**Density of states near the Fermi level, degree of spin polarisation near the Fermi level and net spin moment per atom of crystals that contain nitrogen: calculated values**

The table below gives the density of states near the Fermi level, degree of spin polarisation near the Fermi level and net spin moment per atom of 9 crystals that contain nitrogen, calculated with PBE in VASP.

| crystal | structure | DOS within 0.2 eV of the Fermi level (states/eV per atom) | degree of spin polarisation (%) | net moment per atom (μB) |
|---|---|---|---|---|
| V3Ga2Co3N2 | P-4m2 | 0.89 | 13 | 0.040 |
| VRuN2 | P4/mmm | 0.89 | 47 | 0.083 |
| Ta2NbCrN4 | P3m1 | 0.33 | 2 | 0.154 |
| Zr2CrN3 | I4/mmm | 0.33 | 3 | 0.442 |
| Nb2CrN3 | I4/mmm | 0.48 | 23 | 0.459 |
| RbMnCuN2 | P-4m2 | 0.40 | 87 | 0.600 |
| Sc2Fe2N3Cl3 | P-6m2 | 0.70 | 63 | 0.689 |
| Co3RuN | C2 | 1.28 | 52 | 0.746 |
| PrN | rock salt | 2.73 | 94 | 0.950 |

Crystals with a larger net spin moment per atom tend, on the whole, to have a higher degree of spin polarisation near the Fermi level as well. This does not hold for Ta2NbCrN4 and V3Ga2Co3N2. The net spin moment per atom of Ta2NbCrN4 is larger, at 0.154 μB against 0.040 μB, but its degree of spin polarisation near the Fermi level is lower, at 2 % against 13 %. Likewise, Zr2CrN3 has a larger net spin moment per atom than VRuN2, at 0.442 μB against 0.083 μB, but a lower degree of spin polarisation near the Fermi level, at 3 % against 47 %.